### Shear modulus, mean nearest-neighbour distance and bulk modulus of crystals that contain nitrogen

Below are shear modulus, mean nearest-neighbour distance and bulk modulus of 14 crystals that contain nitrogen. The values come from MACE-MPA-0 calculations run in MACE 0.3.16.

| crystal | structure | shear modulus (GPa) | mean nearest-neighbour distance (Å) | bulk modulus (GPa) |
|---|---|---|---|---|
| Ca6Sb2AsN | Fm-3m | 26.42 | 2.691 | 50 |
| ZrHfTiN3 | Imm2 | 129.34 | 2.206 | 258 |
| Hf2TiTaN4 | P2/m | 114.31 | 2.204 | 282 |
| TaW2N3 | P-62m | 175.73 | 2.183 | 462 |
| WMo3N4 | P3m1 | 213.80 | 2.160 | 434 |
| TiInN2 | C2/m | 74.95 | 2.154 | 187 |
| NbMoN | P3m1 | 31.82 | 2.127 | 256 |
| FeMo3N4 | P2/m | 154.68 | 2.117 | 348 |
| ScBN2 | P4/mmm | 124.27 | 2.092 | 224 |
| ScAlGaN3 | Imm2 | 106.69 | 2.082 | 214 |
| Sc3Ga2InN6 | R3 | 47.63 | 2.030 | 116 |
| VFe3N | Pm-3m | 95.46 | 2.025 | 202 |
| TiSi5N8 | R-3m | 214.87 | 1.837 | 294 |
| B6As2PN3 | P31m | 88.64 | 1.714 | 192 |

Shear modulus and bulk modulus tend to rise together: where shear modulus is higher, bulk modulus is usually higher. Compare VFe3N and NbMoN: shear modulus is 95.46 GPa and 31.82 GPa, bulk modulus is 202 GPa and 256 GPa. So VFe3N has the higher shear modulus but the lower bulk modulus. Of all entries, TaW2N3 shows the highest bulk modulus (462 GPa) and Ca6Sb2AsN the lowest (50 GPa).